# Crystals that contain vanadium: mean nearest-neighbour distance, Young's modulus and density

The mean nearest-neighbour distance, Young's modulus and density of 20 crystals that contain vanadium follow. They were calculated with UPET 0.3.1, using PET-OMat-S.

```
crystal       structure  mean nearest-neighbour distance (Å)  Young's modulus (GPa)  density (g/cm³)
VGaO4              C2/m                                1.808                  135.4             4.30
V3Ga3N8              Pm                                1.835                  121.4             4.36
VGaO4              Cmmm                                1.905                  252.0             4.95
Li2VO3               Cc                                1.938                  190.5             3.54
Ti3VO8             C2/m                                1.958                  264.1             4.21
BiVO4              Cmmm                                1.972                  149.9             6.72
Ti3V3C2N4          C2/m                                2.040                  369.6             5.55
YV3O6                R3                                2.047                  146.0             4.86
TaVN             P4/nmm                                2.128                  337.1            11.58
TaNbV2N4           Pmm2                                2.141                  547.4             9.06
VMoC2              P3m1                                2.143                  463.7             7.18
Ta2VC3             C2/c                                2.144                  437.5            11.68
Zr2VCN2            Immm                                2.218                  357.4             6.64
Zr2VCo3Si3         Amm2                                2.450                  223.1             6.56
Ti2TaVSi6Ge2         C2                                2.543                  263.5             6.15
VMoSi4             Cmmm                                2.583                  330.7             5.41
HfTi4Ta2VSi8       Cmmm                                2.587                  147.6             6.88
Ti2V3Mo3           Pmm2                                2.612                  108.0             7.39
V2ReW           Heusler                                2.649                  264.7            13.69
VGaSb            P3_112                                2.740                  184.5             7.79
```

The density is highest for V2ReW, 13.69 g/cm³, and lowest for Li2VO3, 3.54 g/cm³. As a rule, the mean nearest-neighbour distance is larger where the density is higher. The rule is not strict. An exception: TaVN has a higher density than VMoSi4 (11.58 g/cm³ against 5.41 g/cm³). Its mean nearest-neighbour distance is smaller all the same (2.128 Å against 2.583 Å). For the 6 crystals that contain oxygen, the density averages 4.76 g/cm³. The remaining crystals average 7.85 g/cm³.